# Comparison of boron vacancies by defect formation energy, maximum shift of a host atom and outward shift of the neighbours

The table lists the defect formation energy, maximum shift of a host atom and outward shift of the neighbours of 10 boron vacancies, calculated with PBEsol in VASP 6.6.1.

| crystal | crystal structure | defect | defect formation energy (eV) | max. shift of a host atom (Å) | mean outward shift of neighbours (Å) |
|---|---|---|---|---|---|
| ScTaB4 | Pmmm | B vacancy (site 2 of 2), cell of 23 atoms | 3.3 | 0.071 | 0.046 |
| VB2 | P6/mmm | B vacancy, cell of 23 atoms | 1.0 | 0.049 | −0.049 |
| TaB2 | P6/mmm | B vacancy, cell of 23 atoms | −1.2 | 0.028 | −0.021 |
| AlBN2 | P3m1 | B vacancy, −1.6% biaxial strain in the (0001) plane, cell of 35 atoms | 7.0 | 0.370 | 0.275 |
| TaB | Cmcm | B vacancy, cell of 27 atoms | 1.3 | 0.056 | 0.056 |
| MoB2 | R-3m | B vacancy (site 1 of 2), cell of 23 atoms | 2.1 | 0.091 | 0.086 |
| FeNiB2 | Amm2 | B vacancy (site 2 of 2), cell of 23 atoms | 1.0 | 0.069 | −0.029 |
| CrWB8 | C2/m | B vacancy (site 2 of 4), cell of 29 atoms | 2.9 | 0.086 | −0.042 |
| CsBC7 | Amm2 | B vacancy, cell of 35 atoms | 6.8 | 0.161 | −0.032 |
| Al2B3N5 | R3m | B vacancy (site 3 of 3), cell of 39 atoms | 7.0 | 0.244 | 0.212 |

The B vacancy in AlBN2 has the largest maximum shift of a host atom in the table, at 0.370 Å, and the B vacancy in TaB2 the smallest, at 0.028 Å. Ordered by maximum shift of a host atom, the crystals fall roughly into the same order of defect formation energy. The B vacancy in MoB2 is an exception: its maximum shift of a host atom is larger than that of the B vacancy in ScTaB4 (0.091 Å against 0.071 Å), yet its defect formation energy is lower (2.1 eV against 3.3 eV). The 3 crystals that contain tantalum have a mean maximum shift of a host atom of 0.052 Å, the others one of 0.153 Å. All defects are taken as neutral, with energies for atoms exchanged with the pure elements.